# Calculated minimum direct gap and effective electron mass of crystals that contain carbon

This section reports the minimum direct gap and effective electron mass of 8 crystals that contain carbon. The values were computed at the PBEsol level using CP2K 2026.2. Each crystal structure had first been relaxed using r2SCAN+D3(BJ). The mean atomic mass is determined by the formula and does not depend on the calculations.

| crystal | minimum direct gap (eV) | electron mass (mₑ) | mean atomic mass (u) |
|---|---|---|---|
| CO2 (Pnma) | 6.9 | 0.84 | 14.67 |
| Se2C (Pnma) | 2.2 | 1.23 | 56.65 |
| PH2C8OF3 (P-1) | 1.5 | 3.27 | 13.47 |
| PH2SeC8F3 (P-1) | 1.5 | 3.81 | 17.67 |
| PdH12C12N2Cl4 (P-1) | 1.1 | 0.99 | 13.95 |
| Te2C (Pnma) | 1.0 | 0.81 | 89.07 |
| PtH12C12N2Cl4 (P-1) | 0.9 | 0.89 | 16.81 |
| NiH12C12N2Cl4 (P-1) | 0.6 | 1.02 | 12.41 |

The minimum direct gap ranges from 0.6 eV for NiH12C12N2Cl4 to 6.9 eV for CO2. No clear trend connects the minimum direct gap with the mean atomic mass here. Down the group, the minimum direct gap does not change in one direction: NiH12C12N2Cl4 0.6 eV, PdH12C12N2Cl4 1.1 eV, PtH12C12N2Cl4 0.9 eV. Averaged over the 5 crystals that contain hydrogen, the minimum direct gap is 1.1 eV. The remaining crystals average 3.4 eV.